Calculations with PBE in VASP were performed for 10 crystals of two elements, and the resulting density and volume per atom are collected in the table below. The values of the mean atomic mass follow directly from the chemical formula and are not calculated results.

| crystal | structure | density (g/cm³) | mean atomic mass (u) | volume per atom (Å³) |
|---|---|---|---|---|
| GaAs | P6_3/mmc | 5.10 | 72.32 | 23.6 |
| Al4Cl | P6/mmm | 2.11 | 28.68 | 22.6 |
| RbH3 | Cmmm | 2.15 | 22.12 | 17.1 |
| Mo3H | I4/mcm | 8.82 | 72.21 | 13.6 |
| B3As2 | P4mm | 4.71 | 36.45 | 12.9 |
| Pd2C | antifluorite | 9.75 | 74.95 | 12.8 |
| SiO2 | Pbam | 2.72 | 20.03 | 12.2 |
| Ni3F2 | P-3m1 | 6.04 | 42.82 | 11.8 |
| MoH4 | P6/mmm | 4.57 | 20.00 | 7.3 |
| MoH3 | Fm-3m | 7.14 | 24.74 | 5.8 |

In this set, the density is highest for Pd2C and lowest for Al4Cl, with values of 9.75 g/cm³ and 2.11 g/cm³. For most entries, a higher mean atomic mass is accompanied by a higher density. An exception is found in Al4Cl and MoH4: Al4Cl has the higher mean atomic mass of the two (28.68 u against 20.00 u), yet its density is lower than that of MoH4 (2.11 g/cm³ against 4.57 g/cm³). The lower density of Al4Cl compared with MoH4 results from the room taken up by its atoms: the volume per atom is 22.6 Å³ for Al4Cl against 7.3 Å³ for MoH4. The mean atomic mass of Al4Cl is in fact larger, but density is mass per volume, and the difference in volume is the greater effect. GaAs and MoH3 constitute a further counterexample. The higher mean atomic mass is obtained for GaAs, at 72.32 u compared with 24.74 u for MoH3. Nevertheless, the density of GaAs (5.10 g/cm³) is lower than the 7.14 g/cm³ calculated for MoH3. Heavier atoms would by themselves give GaAs the higher density. The volume per atom of GaAs, 23.6 Å³, is however sufficiently above that of MoH3, 5.8 Å³, that GaAs is the less dense crystal, as follows from density being mean atomic mass divided by volume per atom.

Volumes calculated with PBE are usually slightly larger than measured ones, so the densities come out slightly too low.